Point defects in crystals that contain phosphorus: distance to the site's neighbours, maximum atomic spin moment and change in volume per atom

This table brings together 9 point defects in crystals that contain phosphorus and their distance to the site's neighbours, maximum atomic spin moment and change in volume per atom. The numbers come from PBE calculations run in the unnamed code.

```
crystal,crystal structure,defect,mean distance to neighbours (Å),max. spin moment of an atom (μB),change in volume (%)
InTlP2S7,C2,25% Ge,2.2485,0.27,3.82
Fe4AsP,P4mm,12.5% Zn,2.4805,2.39,-1.43
AlInP2,P-4m2,"Pb-doped, cell of 32 atoms",2.7150,0.09,1.36
GaAlP2,R3m,"S-doped, cell of 28 atoms",2.4687,0.24,0.34
KCrP2S7,C2,7.14% As,2.2891,2.59,0.60
Mn2P,P-62m,"S-doped, cell of 27 atoms",2.4354,2.67,0.37
CsPH2O4,P2_1/m,"Ge-doped, cell of 32 atoms",1.7720,0.24,6.64
MnNiP,P-62m,"Se-doped, cell of 27 atoms",2.5052,2.45,2.31
Zr2Co6Cu6P7,Pm,7.14% C,2.1890,0.53,-1.37
```

Knowing the change in volume per atom of a crystal here tells you little about its distance to the site's neighbours.